**A computational survey of density of states near the Fermi level and maximum atomic spin moment in crystals that contain vanadium**

We report the density of states near the Fermi level and maximum atomic spin moment of 9 crystals that contain vanadium, calculated at the r2SCAN+rVV10 level with VASP 6.6.1. The geometries used here were obtained from earlier relaxations with PBE+D3(BJ). The mean atomic mass is not a calculated quantity but follows directly from the chemical formula. Calculations of this sort leave open whether every crystal here can be made, and some remain purely theoretical.

| crystal | mean atomic mass (u) | DOS within 0.2 eV of the Fermi level (states/eV per atom) | max. spin moment of an atom (μB) |
|---|---|---|---|
| VMoTe2S2 (P3m1) | 78 | 0.154 | 0.95 |
| VBiSe4 (P2/m) | 96 | 0.578 | 1.22 |
| VTe2 (CdI2 type) | 102 | 0.640 | 1.51 |
| VMoSe2S2 (P3m1) | 61 | 0.131 | 1.00 |
| VTeS (P-3m1) | 70 | 0.248 | 0.93 |
| Hf2VS6 (C2/m) | 67 | 0.274 | 1.14 |
| VSnSe4 (P2/m) | 81 | 0.546 | 1.39 |
| HfVSe3S (P3m1) | 83 | 0.294 | 1.38 |
| HfVS4 (P2/m) | 60 | 0.341 | 1.24 |

Values of the maximum atomic spin moment range from 0.93 μB for VTeS to 1.51 μB for VTe2. In broad terms, the maximum atomic spin moment tends to be larger where the density of states near the Fermi level is higher. One exception is VBiSe4 relative to HfVSe3S. The density of states near the Fermi level is 0.578 states/eV per atom for VBiSe4 and 0.294 states/eV per atom for HfVSe3S, but the maximum atomic spin moment of VBiSe4, 1.22 μB, is smaller than the 1.38 μB of HfVSe3S. Among the 6 crystals that contain sulfur, the mean maximum atomic spin moment is 1.11 μB. The remaining crystals have a mean of 1.37 μB.